### Minimum optical phonon frequency, maximum zone-centre phonon frequency without LO shift and effective electron mass in crystals that contain aluminium

Below you find the minimum optical phonon frequency, maximum zone-centre phonon frequency without LO shift and effective electron mass of 9 crystals that contain aluminium. None of these values were measured. They were calculated with PBE in VASP.

```
crystal             min. optical phonon at Γ (cm⁻¹)  max. phonon at Γ, no LO shift (cm⁻¹)  electron mass (mₑ)
AlGaSbAs (Cm)                                    43                                 334.6                0.05
Al4GaSb2As3 (R3m)                                37                                 358.9                0.07
AlInCu2Se4 (P-3m1)                               11                                 335.9                0.13
Al5InSb6 (P31m)                                  43                                 304.3                0.15
MgAlGaO4 (R3m)                                  128                                 684.5                0.30
Al2GaBN4 (Pm)                                  -158                                 892.3                0.33
Al2B3P5 (C2)                                    205                                 692.7                0.35
LuAlO3 (R3c)                                    117                                 715.0                0.38
LaScAl2O6 (Imm2)                               -114                                 723.3                1.74
```

There is a tendency in the table. Crystals with a higher maximum zone-centre phonon frequency without LO shift generally show a larger effective electron mass. It holds for most crystals, but not necessarily for all. Be careful with this trend. For Al4GaSb2As3, the maximum zone-centre phonon frequency without LO shift is 358.9 cm⁻¹ and the effective electron mass is 0.07 mₑ. For Al5InSb6, the maximum zone-centre phonon frequency without LO shift is 304.3 cm⁻¹ and the effective electron mass is 0.15 mₑ. Here the higher maximum zone-centre phonon frequency without LO shift comes with an effective electron mass that is smaller. Here is one more case that does not follow the tendency. It concerns Al2GaBN4 and LuAlO3. Al2GaBN4 has a higher maximum zone-centre phonon frequency without LO shift than LuAlO3 (892.3 cm⁻¹ and 715.0 cm⁻¹). But Al2GaBN4 has a smaller effective electron mass (0.33 mₑ and 0.38 mₑ). Here is a simple rule for reading this table. Each negative frequency is really an imaginary one. Imaginary frequencies tell us that the structure is unstable in this form.